We start from a table of 8 crystals of space group P3m1 that contain phosphorus. For each one it gives the elastic constant C12, Young's modulus and elastic constant C13, as calculated with MACE-MPA-0 in MACE 0.3.16.

```
crystal     C12 (GPa)  Young's modulus (GPa)  C13 (GPa)
Al2B2AsPN2      86.71                 182.96      61.99
Al6Sb2As3P      49.43                  84.47      50.33
Al2SbP          50.95                  81.80      47.60
Al2Ga4As5P      57.77                  92.07      41.20
AlGa3In4P8      57.05                  89.32      41.10
BaCd2SbP        32.55                  53.98      27.93
CaCd2SbP        34.81                  53.04      24.89
SrCd2SbP        32.90                  54.14      24.32
```

Crystals with a higher elastic constant C12 mostly have a higher Young's modulus as well. Not every pair follows this. Although Al2SbP has a higher elastic constant C12 than Al6Sb2As3P (50.95 GPa against 49.43 GPa), its Young's modulus is lower (81.80 GPa against 84.47 GPa).